## Calculated formation energy and mean nearest-neighbour distance for crystals that contain antimony

The table lists the formation energy and mean nearest-neighbour distance of 12 crystals that contain antimony, as calculated with SevenNet-l3i5 in SevenNet. Unlike the other values, the mean atomic mass is obtained from the formula alone.

| crystal | structure | mean atomic mass (u) | formation energy (eV/atom) | mean nearest-neighbour distance (Å) |
|---|---|---|---|---|
| Ti3Sn2Sb2 | C2/m | 89.2 | −0.3325 | 2.815 |
| Pt2Sb | P4/nmm | 170.6 | −0.2773 | 2.727 |
| Al2Ga2InSb5 | Cm | 91.7 | −0.1427 | 2.705 |
| Ba4NbSbS8 | C2/m | 72.9 | −1.4607 | 2.686 |
| In6SbAs3P2 | Pm | 91.4 | −0.2104 | 2.648 |
| SbAs3 | R-3m | 86.6 | −0.0030 | 2.590 |
| FeSb2 | Pnnm | 99.8 | −0.0556 | 2.566 |
| CdSiSbAs | I2_12_12_1 | 84.3 | −0.0028 | 2.539 |
| Ag3Bi2SbO6 | P-3m1 | 79.9 | −0.6162 | 2.456 |
| AlB2Sb2As | P3m1 | 61.2 | 0.1310 | 2.253 |
| Li2NbSbO6 | R3 | 32.5 | −2.0360 | 2.005 |
| AlGa2SbN4 | P-42m | 43.0 | −0.3185 | 1.992 |

Where the mean nearest-neighbour distance is larger, the mean atomic mass is usually higher too. Ti3Sn2Sb2 does not follow this tendency. Compared with FeSb2, it has the larger mean nearest-neighbour distance (2.815 Å against 2.566 Å), but the lower mean atomic mass (89.2 u against 99.8 u). A mean nearest-neighbour distance of 2.815 Å is calculated for Ti3Sn2Sb2, the largest value in the table. The smallest, 1.992 Å, belongs to AlGa2SbN4.